Computed density of states near the Fermi level and density of crystals that contain zirconium

The density of states near the Fermi level and density of 13 crystals that contain zirconium were calculated with PBE in GPAW and are listed below.

```
crystal            DOS within 0.2 eV of the Fermi level (states/eV per atom)  density (g/cm³)
Sr2ZrVS6 (P-3m1)                                                         0.4             3.67
Zr2Ti2Si3Ge (Pm)                                                         0.4             5.40
ZrTiSi2Ge2 (F222)                                                        0.4             5.76
Zr4AlGeC2 (P-6m2)                                                        0.4             5.98
Zr2ZnInNi (Cmmm)                                                         0.6             7.63
ZrNbMn (Imma)                                                            0.9             7.67
CaLu2ZrCu4 (R-3m)                                                        0.8             7.76
ZrMoN2 (Pnnm)                                                            0.5             8.00
ZrCu5 (F-43m)                                                            0.6             8.22
LuZrSb (I4/mmm)                                                          0.9             8.79
Zr3Ta3In4 (Amm2)                                                         0.8             9.99
Zr2InAu2 (P4/mbm)                                                        0.6            10.96
ZrTa3C4 (Pmm2)                                                           0.8            11.74
```

Range of the density: from 3.67 g/cm³ for Sr2ZrVS6 to 11.74 g/cm³ for ZrTa3C4. In most cases, the crystal with the higher density of states near the Fermi level also has the higher density. ZrNbMn and Zr2InAu2 go against this. ZrNbMn has the higher density of states near the Fermi level (0.9 states/eV per atom against 0.6 states/eV per atom), yet its density is lower: 7.67 g/cm³ against 10.96 g/cm³. Mean density: 5.71 g/cm³ for the 3 crystals that contain germanium, 8.44 g/cm³ for the rest.